For 15 crystals that contain germanium, the formation energy and volume per atom were calculated with rVV10 using the unnamed plane-wave code. The results are given in the table below. The mean atomic mass in the table was obtained from the chemical formula and was not a result of the calculations.

| crystal | formation energy (eV/atom) | volume per atom (Å³) | mean atomic mass (u) |
|---|---|---|---|
| HfTiGe2Te8 (Cm) | -0.368 | 30.06 | 116.0 |
| GaGeBi3Se7 (P3m1) | -0.342 | 27.39 | 110.2 |
| GeSb2Te2Se2 (R3m) | -0.182 | 29.99 | 104.2 |
| GeTe (Ibam) | 0.059 | 37.27 | 100.1 |
| GeTe (wurtzite) | 0.031 | 35.74 | 100.1 |
| GeBiSb3Se7 (P3m1) | -0.284 | 27.80 | 100.0 |
| Al2Ge2Te5 (P-3m1) | -0.212 | 28.34 | 93.0 |
| GaGe2SbTeSe4 (P3m1) | -0.243 | 25.88 | 86.7 |
| Cu2Ge2TeSe2S (Pm) | -0.129 | 21.07 | 73.7 |
| Sc3GeSbSe7 (P3m1) | -1.104 | 25.40 | 73.5 |
| TiGeSe4 (P2/m) | -0.558 | 23.48 | 72.7 |
| ScGeSbS4 (R3m) | -0.949 | 23.02 | 52.5 |
| Zr3Si4Ge4C3 (R3m) | 0.199 | 17.69 | 50.9 |
| NbSi3Ge2C2 (P3m1) | 0.206 | 15.65 | 43.3 |
| GeSiC2 (P-6m2) | 0.521 | 15.73 | 31.2 |

Of the crystals in the table, GeTe (Ibam) had the largest volume per atom (37.27 Å³) and NbSi3Ge2C2 the smallest volume per atom (15.65 Å³). When the crystals were compared pairwise, the one with the larger volume per atom usually also had the higher mean atomic mass. Compared with GaGeBi3Se7, GeTe (Ibam) had a larger volume per atom (37.27 Å³ against 27.39 Å³) but a lower mean atomic mass (100.1 u against 110.2 u), contrary to the trend. The 3 crystals that contain carbon had a mean volume per atom of 16.36 Å³, compared with 27.95 Å³ for the remainder.